### Crystals of space group P6/mmm that contain silicon, calculated lattice parameter a, density and formation energy

In the table, 8 crystals of space group P6/mmm that contain silicon are given with their lattice parameter a, density and formation energy, which were obtained from SevenNet-l3i5 calculations in SevenNet 0.13.0. Mean atomic masses are taken from the formulas and are not results of the calculations.

| crystal | mean atomic mass (u) | a (Å) | density (g/cm³) | formation energy (eV/atom) |
|---|---|---|---|---|
| AgRu3Si2 | 78 | 5.5275 | 8.155 | −0.0206 |
| NaRu3Si2 | 64 | 5.6347 | 6.482 | −0.1289 |
| LiRu3Si2 | 61 | 5.4461 | 6.399 | −0.1724 |
| LaZn3Si2 | 65 | 5.6074 | 5.862 | −0.2216 |
| FeSi | 42 | 4.8742 | 5.275 | −0.4283 |
| LaOs3Si2 | 128 | 5.6622 | 12.265 | −0.4512 |
| LaFe3Si2 | 60 | 5.3137 | 6.828 | −0.5021 |
| YRu3Si2 | 75 | 5.5388 | 7.626 | −0.6684 |

For LaOs3Si2, a lattice parameter a of 5.6622 Å is calculated, which is the largest in the table. The smallest lattice parameter a is that of FeSi, 4.8742 Å. When the crystals are compared by lattice parameter a, those with the larger values are mostly found to have a higher mean atomic mass too. An exception is found for NaRu3Si2 and AgRu3Si2: the lattice parameter a of NaRu3Si2 is larger (5.6347 Å against 5.5275 Å), yet its mean atomic mass is lower (64 u against 78 u). A nearly equal lattice parameter a (5.6347 Å and 5.6622 Å) does not imply a similar mean atomic mass, as is seen for NaRu3Si2 and LaOs3Si2, with 64 u and 128 u.